**Table of maximum zone-centre phonon frequency without LO shift, Poisson's ratio and Young's modulus for crystals of three elements**

The table below lists the maximum zone-centre phonon frequency without LO shift, Poisson's ratio and Young's modulus of 10 crystals of three elements, as I calculated them with PET-OMat-S in UPET 0.3.1.

```
crystal    structure  max. phonon at Γ, no LO shift (cm⁻¹)  Poisson's ratio  Young's modulus (GPa)
AlPtIr          P3m1                                 403.4             0.31                  242.7
CrFe3O6           R3                                 637.6             0.30                  230.6
Ru3OsSb8        C2/m                                 230.9             0.25                  177.3
TiNb3N2         Imm2                                 602.4             0.35                  169.1
Al5Co2Pt3       C2/m                                 339.5             0.35                  156.2
Zn4Ni5Si      P4/mmm                                 343.4             0.33                  150.8
Ni5AuSn6         R-3                                 244.9             0.35                   93.8
HfV2Si       Heusler                                 295.2             0.39                   90.5
LaMg2Pt9        R-3m                                 242.5             0.41                   85.3
Ni3Au2Sn2         Cm                                 236.8             0.39                   75.2
```

- No crystal here has a Poisson's ratio above that of LaMg2Pt9 (0.41) or below that of Ru3OsSb8 (0.25).
- In most pairs of crystals, the one with the higher Young's modulus has the lower Poisson's ratio.
- The tendency does not hold for AlPtIr and Ru3OsSb8. The Young's modulus of AlPtIr is higher (242.7 GPa against 177.3 GPa), but its Poisson's ratio (0.31) is higher than that of Ru3OsSb8 (0.25).